### Calculated density of states near the Fermi level, work function and mean nearest-neighbour distance for sheets that contain vanadium

The table below lists the density of states near the Fermi level, work function and mean nearest-neighbour distance of 8 sheets that contain vanadium, calculated with LDA in GPAW 26.7.0.

| crystal | form | DOS within 0.2 eV of the Fermi level (states/eV per atom) | work function (eV) | mean nearest-neighbour distance (Å) |
|---|---|---|---|---|
| VPtSn2S8 | single layer | 0.3 | 6.071 | 2.366 |
| TiVP2S6 | single layer | 0.3 | 4.477 | 2.125 |
| VWMoS6 | single layer | 0.5 | 6.025 | 2.346 |
| VSnS4 | single layer | 0.5 | 6.034 | 2.372 |
| NbVO4 | single layer | 0.6 | 7.635 | 1.930 |
| VS2 | 4 layers | 0.6 | 5.749 | 2.308 |
| VIN | single layer | 0.8 | 4.041 | 2.210 |
| NbVSe4 | single layer | 0.9 | 5.716 | 2.482 |

Whatever the mean nearest-neighbour distance, the density of states near the Fermi level varies without any evident dependence on it in this set. The largest mean nearest-neighbour distance in the set belongs to NbVSe4 (2.482 Å), and the smallest belongs to NbVO4 (1.930 Å).